## Table of ionisation energy, electron affinity and minimum direct gap for films with (0001) faces

The table lists the ionisation energy, electron affinity and minimum direct gap of 10 films with (0001) faces, calculated with WC in SIESTA 5.4.2. Before these calculations, each structure was relaxed with PBEsol.

| crystal | crystal structure | film | ionisation energy (eV) | electron affinity (eV) | minimum direct gap (eV) |
|---|---|---|---|---|---|
| Y2O3(0001) | R-3c | 7.5 Å | 4.143 | 0.833 | 3.6 |
| Si(0001) | P6_3/mmc | 9.5 Å, H-capped | 4.590 | 3.799 | 1.4 |
| SiGe(0001) | R-3m | 6.4 Å, H-capped | 4.710 | 3.204 | 1.5 |
| La2O3(0001) | P-3m1 | 6.0 Å | 5.469 | 1.333 | 4.2 |
| Al2O3(0001) | R-3c | 4.3 Å | 5.746 | 2.168 | 3.6 |
| Cu3AuO2(0001) | R-3m | 5.8 Å | 5.768 | 5.296 | 0.6 |
| Ge3N4(0001) | P6_3/m | 4.6 Å | 5.992 | 5.523 | 0.5 |
| TiZnO3(0001) | R-3 | 4.6 Å | 6.018 | 3.148 | 3.2 |
| Lu2O3(0001) | P-3m1 | 17.2 Å | 6.423 | 2.745 | 3.7 |
| SiO2(0001) | P3_221 | 5.5 Å | 8.333 | 4.779 | 3.6 |

The largest minimum direct gap in the table belongs to La2O3(0001) (4.2 eV), the smallest to Ge3N4(0001) (0.5 eV). As a rule, a larger electron affinity goes with a smaller minimum direct gap, though not in every case.

Lu2O3(0001) goes against this: its electron affinity is larger than that of Y2O3(0001) (2.745 eV against 0.833 eV), yet its minimum direct gap is larger (3.7 eV against 3.6 eV). Likewise, SiO2(0001) and SiGe(0001) do not follow the trend. Of the two, SiO2(0001) has the larger electron affinity (4.779 eV against 3.204 eV), while its minimum direct gap, 3.6 eV, is larger than the 1.5 eV of SiGe(0001). The electron affinity hardly separates SiGe(0001) (3.204 eV) from TiZnO3(0001) (3.148 eV). Their minimum direct gap does: 1.5 eV against 3.2 eV. The 7 crystals that contain oxygen have a mean minimum direct gap of 3.2 eV, the others one of 1.1 eV.